**Crystals of space group P4/nmm that contain selenium: band gaps**

This table holds calculated values of the band gaps for 9 crystals of space group P4/nmm that contain selenium. The calculations were done in VASP at the r2SCAN level. The crystal structures were not relaxed with the same method. That step had already been done with PBEsol. The mean atomic mass follows from the formula and does not depend on the calculations.

| crystal | mean atomic mass (u) | band gap (eV) |
|---|---|---|
| Pb2SeS | 131.4 | 0.51 |
| Bi2Se2O | 118.4 | 1.00 |
| AlAuTeSe | 107.6 | 0.00 |
| LaBiSe2O | 104.4 | 0.91 |
| HfSiSe | 95.2 | 0.00 |
| InAgSe2 | 95.2 | 0.00 |
| CuBiSeO | 91.9 | 0.66 |
| ZrSiSe | 66.1 | 0.00 |
| NaCuSe | 55.2 | 0.61 |

For this set of crystals, the mean atomic mass and the band gap vary without any clear link between them. The mean band gap is 0.86 eV among the 3 crystals that contain oxygen and 0.19 eV among the rest.